Films that contain selenium: minimum direct gap, surface energy and electron affinity

We calculated the minimum direct gap, surface energy and electron affinity of 8 films that contain selenium with r2SCAN, using GPAW 26.7.0. The table collects the results.

```
crystal         crystal structure    film  minimum direct gap (eV)  surface energy (J/m²)  electron affinity (eV)
Na2Se(110)           antifluorite  14.5 Å                     2.62                  0.398                    2.26
BiSeI(010)                   Pnma   4.2 Å                     2.42                  0.191                    3.96
MgHgSe2(11-20)                R3m   4.3 Å                     2.35                  0.305                    3.78
Zn2CdSeS2(100)              I-4m2   9.9 Å                     2.17                  0.468                    3.86
Cs2Se(001)                   Pnma  21.4 Å                     2.16                  0.191                    0.78
CdSe(11-20)              wurtzite   8.6 Å                     1.96                  0.324                    4.15
GeSnSe2(110)               Cmc2_1   4.2 Å                     1.47                  0.125                    4.19
InAgSe2(110)                I-42d   8.6 Å                     1.42                  0.349                    4.46
```

The minimum direct gap ranges from 1.42 eV for InAgSe2(110) up to 2.62 eV for Na2Se(110). Crystals with a larger electron affinity mostly have a smaller minimum direct gap. Compare BiSeI(010) and Cs2Se(001). The electron affinity of BiSeI(010) is larger, 3.96 eV against 0.78 eV, but its minimum direct gap is larger: 2.42 eV against 2.16 eV. Same electron affinity within a small margin, 4.15 eV for CdSe(11-20) and 4.19 eV for GeSnSe2(110), but a clear gap in minimum direct gap: 1.96 eV and 1.47 eV.